### Molybdenum-doped crystals: distance to the site's neighbours and density of states near the Fermi level

Each row gives the distance to the site's neighbours and density of states near the Fermi level of one of 17 molybdenum-doped crystals, as calculated with PBEsol in the unnamed plane-wave code.

| crystal | crystal structure | defect | mean distance to neighbours (Å) | DOS within 0.4 eV of the Fermi level (states/eV per atom) |
|---|---|---|---|---|
| RuO2 | P4_2/mnm | Mo-doped, cell of 24 atoms | 1.95 | 0.66 |
| Ge | diamond | Mo-doped, cell of 54 atoms | 2.47 | 0.11 |
| ZrHfTiN3 | P3m1 | Mo-doped, cell of 24 atoms | 2.24 | 0.37 |
| Ta2Si | I4/mcm | Mo-doped, cell of 24 atoms | 2.99 | 0.62 |
| TaNbC2 | Cm | Mo-doped, cell of 24 atoms | 2.22 | 0.34 |
| Ti6Ni16Ge7 | Fm-3m | Mo-doped, cell of 29 atoms | 2.90 | 0.74 |
| NbNi3 | Pmmn | Mo-doped, cell of 32 atoms | 2.55 | 0.69 |
| Ta2Nb2C3 | R3m | Mo-doped, cell of 28 atoms | 2.08 | 0.40 |
| Ti3Ta3Al2C4 | P-3m1 | Mo-doped, cell of 48 atoms | 2.21 | 0.30 |
| V3Pd | Pm-3n | Mo-doped, cell of 32 atoms | 2.78 | 1.33 |
| ScB2 | P6/mmm | Mo-doped, cell of 54 atoms | 2.47 | 0.27 |
| La2BiO2 | I4/mmm | Mo-doped, cell of 25 atoms | 3.81 | 0.22 |
| TaCo2 | cubic Laves | Mo-doped, cell of 24 atoms | 2.76 | 1.44 |
| Ti3NbCN3 | R3m | Mo-doped, cell of 32 atoms | 2.16 | 0.36 |
| W2C | P-31m | Mo-doped, cell of 27 atoms | 2.10 | 0.55 |
| HfTaCN | Cm | Mo-doped, cell of 24 atoms | 2.20 | 0.31 |
| HfWN2 | P-6m2 | Mo-doped, cell of 36 atoms | 2.16 | 0.20 |

Knowing the distance to the site's neighbours of a crystal in this table says little about its density of states near the Fermi level. Density of states near the Fermi level ranges from 0.11 states/eV per atom for Mo-doped Ge to 1.44 states/eV per atom for Mo-doped TaCo2.